Each row of the table is one of 8 films with (010) faces. The columns give ionisation energy and electron affinity, calculated with PBE0@PBE and the program GPAW. All crystal structures had been optimized with PBEsol before the calculations.

```
crystal,crystal structure,film,ionisation energy (eV),electron affinity (eV)
GaPN2O(010),Cm,13.2 Å,8.59,3.416
PbF2(010),Pnma,9.6 Å,7.52,1.255
Si2GeN4(010),P2_1/m,4.4 Å,7.16,4.564
ZnCdSe2(010),Cm,8.3 Å,6.79,3.442
Zn2SeS(010),Pmc2_1,6.7 Å,6.69,3.046
AlGa2AsP2(010),Cm,5.9 Å,6.16,4.467
GaAlAs2(010),Pmc2_1,13.8 Å,5.82,3.276
RbYCdAs2(010),Cmc2_1,15.0 Å,4.16,2.543
```

The largest electron affinity in the table belongs to Si2GeN4(010), at 4.564 eV. The smallest belongs to PbF2(010), at 1.255 eV. Plotting the ionisation energy against the electron affinity would give a scattered picture. In this table the two show no clear connection.